Calculated minimum optical phonon frequency, mean nearest-neighbour distance and maximum zone-centre phonon frequency without LO shift for crystals that contain lithium

This table covers 21 crystals that contain lithium. It shows minimum optical phonon frequency, mean nearest-neighbour distance and maximum zone-centre phonon frequency without LO shift. Each value is a MACE-MPA-0 result from MACE 0.3.16.

\begin{tabular}{lrrrr}
\hline
crystal & structure & min. optical phonon at Γ (cm⁻¹) & mean nearest-neighbour distance (Å) & max. phonon at Γ, no LO shift (cm⁻¹) \\
\hline
LiSiPb & P6\_3/mmc & 35.83 & 2.928 & 264.23 \\
Li2TaNbO6 & R3 & 134.23 & 1.946 & 877.09 \\
Li2LuMg & Heusler & 130.41 & 3.069 & 293.41 \\
LiGa2Ni & Heusler & 151.28 & 2.559 & 381.79 \\
Li2PtOsO6 & R-3 & 137.28 & 1.943 & 653.20 \\
LiMgGa2 & P2/m & 48.41 & 2.831 & 322.31 \\
Li6Se2ICl & P4/mmm & -171.24 & 2.609 & 540.01 \\
CsLiNb2O6 & P4/mmm & -268.59 & 2.204 & 792.76 \\
LiCoF4 & P2\_1/c & 73.66 & 1.923 & 518.23 \\
Li2AgAs & Cmcm & 34.73 & 2.618 & 361.64 \\
LiAlTe2 & R3m & 38.18 & 2.609 & 400.09 \\
Li4VCO6 & C2 & 11.10 & 1.677 & 1426.15 \\
LiTlSnP2 & P-4m2 & 36.02 & 2.716 & 272.60 \\
Li2NbOsS6 & R-3 & -93.68 & 2.392 & 390.09 \\
LiInTe2 & R3m & 37.03 & 2.749 & 374.32 \\
Li4TiNb3 & Im-3m & 15.82 & 2.683 & 473.10 \\
Na3LiAl4O8 & C2 & 72.30 & 1.886 & 848.22 \\
LiInO & P-42m & -218.94 & 2.000 & 741.05 \\
LiInO & P4\_222 & -213.15 & 1.985 & 784.14 \\
Li2AgP & Cmcm & -46.48 & 2.507 & 392.40 \\
LiZrTiBiO6 & Cm & 57.75 & 1.963 & 823.62 \\
\hline
\end{tabular}

The largest mean nearest-neighbour distance belongs to Li2LuMg (3.069 Å). The smallest mean nearest-neighbour distance belongs to Li4VCO6 (1.677 Å). There is a tendency here. Crystals with a larger mean nearest-neighbour distance mostly show a lower maximum zone-centre phonon frequency without LO shift. Take CsLiNb2O6 and LiCoF4. CsLiNb2O6 has the larger mean nearest-neighbour distance, 2.204 Å against 1.923 Å. But its maximum zone-centre phonon frequency without LO shift is higher, 792.76 cm⁻¹ against 518.23 cm⁻¹.

Look at the signs in this table. A negative frequency here stands for an imaginary one. Imaginary frequencies mean the structure is not stable in this form.